The table below collects the densities of states near the Fermi level for 14 crystals of space group R3m, computed with rev-vdW-DF2 in Quantum ESPRESSO. One column doesn't come from the calculations at all. The mean atomic mass follows directly from each formula.

| crystal | mean atomic mass (u) | DOS within 0.2 eV of the Fermi level (states/eV per atom) |
|---|---|---|
| AlCuPBr | 50.4 | 0.427 |
| GeSn5C4 | 71.4 | 0.196 |
| GaAuIN | 101.9 | 0.338 |
| Si3Ge2SnC2 | 46.5 | 0.237 |
| GaBBiAs | 91.1 | 0.382 |
| HfSnPbC | 129.1 | 0.277 |
| PdPtSe2 | 114.9 | 0.554 |
| Si3GeC6 | 22.9 | 0.170 |
| PdPtTe2 | 139.2 | 0.524 |
| CdSiTe2Se | 94.9 | 0.403 |
| AlInBrN | 58.9 | 0.205 |
| PdPtS2 | 91.4 | 0.553 |
| Ge3C2 | 48.4 | 0.186 |
| Si4Ge4PbC | 62.2 | 0.237 |

Nothing in the table has a density of states near the Fermi level above that of PdPtSe2, 0.554 states/eV per atom, or below that of Si3GeC6, 0.170 states/eV per atom. Broadly, crystals with a higher mean atomic mass also have a higher density of states near the Fermi level, though not every pair follows this.

One exception is HfSnPbC against AlCuPBr: HfSnPbC has the higher mean atomic mass (129.1 u against 50.4 u), yet its density of states near the Fermi level is lower, 0.277 states/eV per atom against 0.427 states/eV per atom. Look at this series, where one element moves down its group and nothing else changes: PdPtS2 0.553 states/eV per atom, PdPtSe2 0.554 states/eV per atom, PdPtTe2 0.524 states/eV per atom. The density of states near the Fermi level goes up at some steps and down at others.